## Calculated density of states near the Fermi level and formation energy: crystals that contain carbon

Here 9 crystals that contain carbon are listed with density of states near the Fermi level and formation energy. These values were calculated in GPAW 26.7.0 with PBE. The mean atomic mass is taken from the formula, not from the calculations.

```
crystal     structure  mean atomic mass (u)  DOS within 0.2 eV of the Fermi level (states/eV per atom)  formation energy (eV/atom)
ZrTaCN           P3m1                  74.5                                                      0.217                     -1.0751
Si3Sn2C3           Pm                  44.7                                                      0.250                      0.6693
TaPC2            P3m1                  59.0                                                      0.260                      0.4283
TiWCN             R3m                  64.4                                                      0.338                     -0.6791
GePb2C         P6_3mc                 124.8                                                      0.385                      0.9876
Hf3Ge2SnC2       P3m1                 102.9                                                      0.447                     -0.0424
Zr4ZnPbC2       P-6m2                  82.7                                                      0.534                     -0.6654
TiCrCN            R3m                  31.5                                                      0.639                     -0.7220
BaCoCO2        P4/mmm                  48.1                                                      0.698                     -0.5332
```

In this table the formation energy and the mean atomic mass show no clear relation. Averaged over the 3 crystals that contain nitrogen, the formation energy is -0.8254 eV/atom. Averaged over the others, it is 0.1407 eV/atom. At 0.9876 eV/atom, GePb2C has the highest formation energy in the table. At the other end stands ZrTaCN, with -1.0751 eV/atom. Calculations of this kind do not show whether all of these crystals can be made. Some of them exist only on paper.